The table lists 14 crystals of space group Pmm2 with their volume per atom, longitudinal speed of sound, transverse speed of sound and shear modulus, all calculated with PET-MAD-S 1.6 in UPET.

| crystal | volume per atom (Å³) | longitudinal speed of sound (km/s) | transverse speed of sound (km/s) | shear modulus (GPa) |
|---|---|---|---|---|
| TaNbN2 | 10.840 | 7.0 | 4.308 | 214.6 |
| TiMoN2 | 9.823 | 8.3 | 5.131 | 191.2 |
| YSc2InN4 | 12.510 | 7.7 | 4.625 | 124.1 |
| TaNb3As2P2 | 16.726 | 5.9 | 3.397 | 96.2 |
| Al2Ga4AsP5 | 20.732 | 6.1 | 3.541 | 47.1 |
| AlGaInAsP2 | 22.895 | 5.4 | 3.041 | 38.9 |
| Al3InSbP3 | 23.836 | 5.7 | 3.154 | 35.6 |
| GaInSbP | 27.124 | 4.3 | 2.404 | 29.8 |
| GaIn3Sb3As | 31.705 | 3.8 | 2.071 | 24.0 |
| InAg6Bi | 19.547 | 3.1 | 1.332 | 18.3 |
| Mg2ZnHgTe3S | 29.825 | 3.6 | 1.812 | 16.7 |
| Ag3Au3Sn2 | 19.553 | 2.9 | 1.138 | 16.1 |
| TlCdAg2 | 20.577 | 2.6 | 1.175 | 14.8 |
| Mg3CdTe3S | 30.875 | 3.9 | 1.903 | 14.6 |

The highest shear modulus in the set belongs to TaNbN2 at 214.6 GPa, the lowest to Mg3CdTe3S at 14.6 GPa. Sorting by shear modulus roughly sorts by transverse speed of sound as well, in the same direction. InAg6Bi and Mg3CdTe3S go the other way. Although the shear modulus of InAg6Bi is higher (18.3 GPa versus 14.6 GPa), its transverse speed of sound of 1.332 km/s is lower than the 1.903 km/s found for Mg3CdTe3S. The 3 crystals that contain nitrogen have a mean shear modulus of 176.6 GPa, the others one of 32.0 GPa.